Calculated change in volume per atom and density of states near the Fermi level are tabulated for 17 cobalt-doped crystals. Calculations were done with r2SCAN+rVV10 in the unnamed plane-wave code.

<table>
<tr><th>crystal</th><th>crystal structure</th><th>defect</th><th>change in volume (%)</th><th>DOS within 0.4 eV of the Fermi level (states/eV per atom)</th></tr>
<tr><td>SnO</td><td>P4/nmm</td><td>Co-doped, cell of 32 atoms</td><td>-0.98</td><td>0.035</td></tr>
<tr><td>NbN</td><td>NiAs type</td><td>Co-doped, cell of 48 atoms</td><td>-0.54</td><td>0.210</td></tr>
<tr><td>MnAl2FeRh4</td><td>P4/mmm</td><td>Co-doped, cell of 32 atoms</td><td>-0.58</td><td>0.232</td></tr>
<tr><td>Al3Ni2</td><td>P-3m1</td><td>Co-doped, cell of 45 atoms</td><td>-0.08</td><td>0.278</td></tr>
<tr><td>CuAu</td><td>P4/mmm</td><td>Co-doped, cell of 32 atoms</td><td>0.14</td><td>0.302</td></tr>
<tr><td>Mn3Al10</td><td>P6_3/mmc</td><td>Co-doped, cell of 26 atoms</td><td>-1.02</td><td>0.380</td></tr>
<tr><td>Al4Ni3Rh</td><td>P4/mmm</td><td>Co-doped, cell of 32 atoms</td><td>-0.22</td><td>0.472</td></tr>
<tr><td>Au</td><td>fcc</td><td>Co-doped, cell of 27 atoms</td><td>-1.05</td><td>0.474</td></tr>
<tr><td>MnNi</td><td>CsCl type</td><td>Co-doped, cell of 32 atoms</td><td>-0.89</td><td>0.533</td></tr>
<tr><td>Ni2Ge</td><td>P6_3/mmc</td><td>Co-doped, cell of 36 atoms</td><td>-0.15</td><td>0.561</td></tr>
<tr><td>Ir3W</td><td>P6_3/mmc</td><td>Co-doped, cell of 24 atoms</td><td>-1.01</td><td>0.563</td></tr>
<tr><td>VIr3</td><td>Cu3Au type</td><td>Co-doped, cell of 32 atoms</td><td>-0.83</td><td>0.580</td></tr>
<tr><td>Fe3Ge</td><td>Fm-3m</td><td>Co-doped, cell of 32 atoms</td><td>-0.01</td><td>0.722</td></tr>
<tr><td>Mn2Al</td><td>I4/mmm</td><td>Co-doped, cell of 27 atoms</td><td>-0.12</td><td>0.804</td></tr>
<tr><td>PtMo3</td><td>Pm-3n</td><td>Co-doped, cell of 32 atoms</td><td>-0.68</td><td>0.951</td></tr>
<tr><td>Fe</td><td>hcp</td><td>Co-doped, cell of 36 atoms</td><td>22.03</td><td>0.955</td></tr>
<tr><td>Ti</td><td>hcp</td><td>Co-doped, cell of 36 atoms</td><td>-1.54</td><td>1.182</td></tr>
</table>

Co-doped Ti has the highest density of states near the Fermi level in the table, at 1.182 states/eV per atom. Co-doped SnO has the lowest, at 0.035 states/eV per atom. Knowing the change in volume per atom of a crystal here says little about its density of states near the Fermi level.